### Calculated density of states near the Fermi level, degree of spin polarisation near the Fermi level and net spin moment per atom for crystals of space group Pmm2 that contain iridium

Below are 6 crystals of space group Pmm2 that contain iridium. Their density of states near the Fermi level, degree of spin polarisation near the Fermi level and net spin moment per atom come from PBEsol calculations carried out in GPAW.

```
crystal,DOS within 0.2 eV of the Fermi level (states/eV per atom),degree of spin polarisation (%),net moment per atom (μB)
Fe2CoPt2Ir3,1.072,7.77,0.9
Co2AgIr,1.062,38.01,1.0
Fe2Ni4PtIr,0.992,20.56,1.2
Ag3Ir,0.742,2.05,0.0
Al5Ni2IrRu,0.733,17.70,0.1
Al4Co2NiIr,0.513,8.77,0.1
```

The degree of spin polarisation near the Fermi level and the net spin moment per atom tend to rise together: a higher degree of spin polarisation near the Fermi level usually means a larger net spin moment per atom. The tendency does not hold for Al5Ni2IrRu and Fe2CoPt2Ir3. Although Al5Ni2IrRu has the higher degree of spin polarisation near the Fermi level, 17.70 % compared with 7.77 %, its net spin moment per atom of 0.1 μB is smaller than the 0.9 μB of Fe2CoPt2Ir3. The highest degree of spin polarisation near the Fermi level belongs to Co2AgIr, at 38.01 %. The lowest belongs to Ag3Ir, at 2.05 %.